Table of gold-doped crystals with their density of states near the Fermi level, change in volume per atom and distance to the site's neighbours

This covers 10 gold-doped crystals. The density of states near the Fermi level, change in volume per atom and distance to the site's neighbours in the table were all obtained from HSE06 calculations in the unnamed code.

| crystal | crystal structure | defect | DOS within 0.4 eV of the Fermi level (states/eV per atom) | change in volume (%) | mean distance to neighbours (Å) |
|---|---|---|---|---|---|
| CoPtO2 | R-3m | Au-doped, cell of 28 atoms | 0.083 | 4.4 | 2.1103 |
| MoP | WC type | Au-doped, cell of 36 atoms | 0.268 | 1.3 | 2.5382 |
| AlRu | CsCl type | Au-doped, cell of 32 atoms | 0.576 | 1.1 | 2.5953 |
| Cu4Pd | C2/m | Au-doped, cell of 30 atoms | 0.236 | 0.8 | 2.6498 |
| Pd2Si | P-62m | Au-doped, cell of 27 atoms | 0.138 | 0.8 | 2.5196 |
| Pt2Ge | P-62m | Au-doped, cell of 27 atoms | 0.124 | 0.6 | 2.8604 |
| Cu3Pd | Cu3Au type | Au-doped, cell of 32 atoms | 0.213 | 0.5 | 2.6509 |
| TiPt3 | P6_3/mmc | Au-doped, cell of 32 atoms | 0.268 | 0.5 | 2.7877 |
| PtMo3 | Pm-3n | Au-doped, cell of 32 atoms | 0.770 | 0.3 | 2.7902 |
| Ti | hcp | Au-doped, cell of 36 atoms | 0.704 | -0.2 | 2.8981 |

The change in volume per atom ranges from -0.2 % for Au-doped Ti up to 4.4 % for Au-doped CoPtO2. There is a general tendency for the distance to the site's neighbours to be smaller where the change in volume per atom is larger, with some exceptions. It doesn't hold for Au-doped AlRu and Au-doped Pd2Si. With 1.1 % against 0.8 %, Au-doped AlRu has the larger change in volume per atom of the two, yet its distance to the site's neighbours (2.5953 Å) is larger than that of Au-doped Pd2Si (2.5196 Å).